# Table of density and Young's modulus for crystals that contain tellurium

Each row gives density and Young's modulus for one of 14 crystals that contain tellurium. The numbers were calculated with rev-vdW-DF2, using VASP.

| crystal | structure | density (g/cm³) | Young's modulus (GPa) |
|---|---|---|---|
| SiTeS | Ima2 | 3.5 | 15.44 |
| Sb2Te5 | C2/m | 5.9 | 22.77 |
| Sb2Te2Se3 | C2/m | 5.6 | 25.24 |
| Sb2TeSe4 | C2/m | 5.1 | 25.38 |
| Ge4TeSe3 | Pm | 5.5 | 39.34 |
| Bi2Te2O | C2/m | 8.3 | 40.97 |
| LaTeCl | P6_3mc | 5.0 | 44.59 |
| BiSbTe3 | R3m | 7.0 | 53.48 |
| Sb2Te3 | R-3m | 6.4 | 53.55 |
| PbTe | rock salt | 8.0 | 62.87 |
| Pb4Te3Se | Pm-3m | 8.0 | 64.06 |
| FeCoTe2 | P-4m2 | 7.2 | 64.56 |
| Pb2TeSe | P4/mmm | 8.0 | 65.66 |
| WMoTe2Se2 | P-6m2 | 8.4 | 82.25 |

The Young's modulus ranges from 15.44 GPa for SiTeS to 82.25 GPa for WMoTe2Se2. On the whole, the Young's modulus is higher in crystals whose density is higher. Sb2Te5 breaks the pattern when set beside LaTeCl. Its density is higher (5.9 g/cm³ against 5.0 g/cm³). Its Young's modulus, however, is lower (22.77 GPa against 44.59 GPa). The tendency also fails for Bi2Te2O and FeCoTe2. Bi2Te2O has a higher density than FeCoTe2 (8.3 g/cm³ vs. 7.2 g/cm³). Its Young's modulus, however, is lower than that of FeCoTe2 (40.97 GPa vs. 64.56 GPa). 3 crystals in the table contain lead. Their mean Young's modulus is 64.20 GPa, compared with 42.51 GPa for the remaining ones. Compare Bi2Te2O and WMoTe2Se2. The density is almost equal (8.3 g/cm³ and 8.4 g/cm³). The Young's modulus is clearly different (40.97 GPa and 82.25 GPa).